For 11 crystals that contain zirconium, the elastic constant C11, elastic constant C44 and maximum zone-centre phonon frequency without LO shift below were computed with PET-OMat-S using UPET 0.3.1.

```
crystal,structure,C11 (GPa),C44 (GPa),"max. phonon at Γ, no LO shift (cm⁻¹)"
Zr3Hf2Pb,P-6m2,152.85,39.61,171
ZrZn,CsCl type,126.85,66.03,172
ZrTaGe2,R-3m,185.24,96.16,244
Zr2FeRuSe2,R3m,200.32,78.00,256
ZrTiSi,P4/nmm,156.60,67.44,332
ZrNbSiGe,R3m,185.63,93.72,368
ZrGeN2,R-3m,279.26,62.23,503
ZrMo2N3,P6_322,410.13,202.40,547
ZrTi4N5,I4/m,474.95,124.07,591
ZrVRuN3,P-6,306.27,74.86,616
ZrW3N4,P3m1,268.62,33.56,673
```

At the extremes of maximum zone-centre phonon frequency without LO shift stand ZrW3N4 with 673 cm⁻¹ and Zr3Hf2Pb with 171 cm⁻¹. Where the maximum zone-centre phonon frequency without LO shift is higher, the elastic constant C11 tends to be higher too. Compare ZrW3N4 and ZrMo2N3: the maximum zone-centre phonon frequency without LO shift is 673 cm⁻¹ against 547 cm⁻¹, so higher for ZrW3N4, but the elastic constant C11 of ZrW3N4, 268.62 GPa, is lower than the 410.13 GPa of ZrMo2N3. The 5 crystals that contain nitrogen average 586 cm⁻¹ in maximum zone-centre phonon frequency without LO shift, the others 257 cm⁻¹.